For each of 7 point defects in crystals that contain nitrogen, the table gives the substitution energy, change in volume per atom and distance to the site's neighbours as calculated with PET-OMat-S in UPET.

```
crystal   crystal structure                      defect  substitution energy (eV)  change in volume (%)  mean distance to neighbours (Å)
In3TlN4                P3m1  Al-doped, cell of 32 atoms                      -2.4                 -2.44                            1.972
GaAl3N4                  Cm  Si-doped, cell of 32 atoms                      -0.6                 -1.80                            1.798
WN                  WC type  Co-doped, cell of 36 atoms                      -0.6                 -0.75                            2.284
AlGaPN                  R3m  Sn-doped, cell of 28 atoms                       0.7                  2.35                            2.315
HfTi2CN2              P-3m1   V-doped, cell of 24 atoms                       1.2                 -0.69                            2.181
Y2ScGaN4                R3m  Cd-doped, cell of 32 atoms                       1.8                  2.19                            2.390
Ge2SiN4                Imma  Sb-doped, cell of 28 atoms                       2.3                  2.78                            2.073
```

Of the crystals listed, Sb-doped Ge2SiN4 has the highest substitution energy (2.3 eV) and Al-doped In3TlN4 the lowest (-2.4 eV). The table shows a broad positive relation between substitution energy and change in volume per atom: a higher substitution energy usually accompanies a larger change in volume per atom. The trend does not hold for V-doped HfTi2CN2 relative to Sn-doped AlGaPN: substitution energy 1.2 eV against 0.7 eV, change in volume per atom -0.69 % against 2.35 %. The crystal with the higher substitution energy thus has the smaller change in volume per atom.

The defect energies given are for neutral defects, with atoms exchanged with the pure elements.